Table of density, shear modulus and longitudinal speed of sound, calculated with PBEsol in the unnamed code, covering 10 crystals that contain nitrogen.

```
crystal     structure  density (g/cm³)  shear modulus (GPa)  longitudinal speed of sound (km/s)
Sc3AlGaN5          Cm            4.863                  139                               9.072
ZrTiMo2N4        P3m1            7.851                  198                               8.557
MoN            P6_3mc            9.296                  234                               8.544
TaVN2             P-6           10.476                  181                               7.309
Zr3Mo3C2N4      P-3m1            7.816                  100                               7.219
Al5AsP3N          R3m            2.804                   37                               7.076
ScIn3N4         Pm-3m            7.549                  109                               6.612
W3MoN4          P-6m2           14.565                  170                               6.535
ZrHf3N4          Pmmm           12.318                  168                               6.401
SiGeSn4N8          Pm            5.531                   42                               5.748
```

Range of shear modulus: from 37 GPa for Al5AsP3N up to 234 GPa for MoN. Where the shear modulus is higher, the density tends to be higher as well. Against the trend, ZrTiMo2N4 has a density of 7.851 g/cm³, lower than the 12.318 g/cm³ of ZrHf3N4, even though its shear modulus of 198 GPa is higher than the 168 GPa of ZrHf3N4.